The table below lists the elastic constant C11, transverse speed of sound and formation energy of 11 crystals that contain arsenic, calculated with PET-MAD-S 1.6 in UPET 0.3.1.

```
crystal              C11 (GPa)  transverse speed of sound (km/s)  formation energy (eV/atom)
Al2Ga2SbAs3 (P3m1)      115.38                              2.84                      -0.437
Ga2In2SbAs3 (R3m)        98.28                              2.30                      -0.344
Al6SbAs3N2 (P3m1)       107.17                              2.80                      -0.429
Zn6Sb3As (R-3m)          72.78                              1.62                       0.046
Al2AsP (R3m)            138.91                              3.76                      -0.667
Ag3Bi2AsSe6 (P-3m1)      96.19                              1.63                      -0.231
GaIn2As2P (P3m1)        104.24                              2.43                      -0.372
BeGeAs2 (P3m1)          140.21                              3.14                      -0.169
AlGaInAs3 (P3m1)        110.30                              2.65                      -0.445
Al7AsP6 (R3m)           148.80                              4.25                      -0.717
Al3AsPN (P3m1)          143.83                              3.82                      -0.622
```

As a rule, though with some exceptions, the crystals with the higher elastic constants C11 also have the higher transverse speeds of sound. BeGeAs2 goes against this trend. Its elastic constant C11 is higher than that of Al2AsP, 140.21 GPa against 138.91 GPa. Yet its transverse speed of sound is lower, 3.14 km/s against 3.76 km/s. The 4 crystals that contain phosphorus have a mean transverse speed of sound of 3.56 km/s, and the others one of 2.43 km/s. The transverse speed of sound ranges from 1.62 km/s for Zn6Sb3As to 4.25 km/s for Al7AsP6.